### Calculated density of states near the Fermi level and substitution energy for point defects in crystals that contain hafnium

For 8 point defects in crystals that contain hafnium, the density of states near the Fermi level and substitution energy were calculated with PBE, using VASP, and are collected in the following table.

| crystal | crystal structure | defect | DOS within 0.4 eV of the Fermi level (states/eV per atom) | substitution energy (eV) |
|---|---|---|---|---|
| HfMoC2 | P-3m1 | Nb-doped, cell of 36 atoms | 0.46 | 0.54 |
| HfTiSi2 | P2_1/m | Mn-doped, cell of 32 atoms | 0.42 | 1.92 |
| Hf3Ti2N5 | C2/m | C-doped, cell of 30 atoms | 0.37 | 1.22 |
| Hf3TiN4 | Pm-3m | O-doped, cell of 32 atoms | 0.37 | −1.41 |
| HfN | NiAs type | S-doped, −3% biaxial strain in the (0001) plane, cell of 36 atoms | 0.30 | 3.47 |
| HfTiSi4 | P2/c | Nb-doped, cell of 24 atoms | 0.29 | −0.14 |
| HfTiCN | R3m | Mo-doped, cell of 28 atoms | 0.27 | 2.21 |
| HfMnBe24 | C2/m | Zn-doped, cell of 26 atoms | 0.21 | 0.42 |

The highest density of states near the Fermi level in the table is found for Nb-doped HfMoC2 (0.46 states/eV per atom), and the lowest for Zn-doped HfMnBe24 (0.21 states/eV per atom). No clear tendency is found when the substitution energy is compared with the density of states near the Fermi level in this set.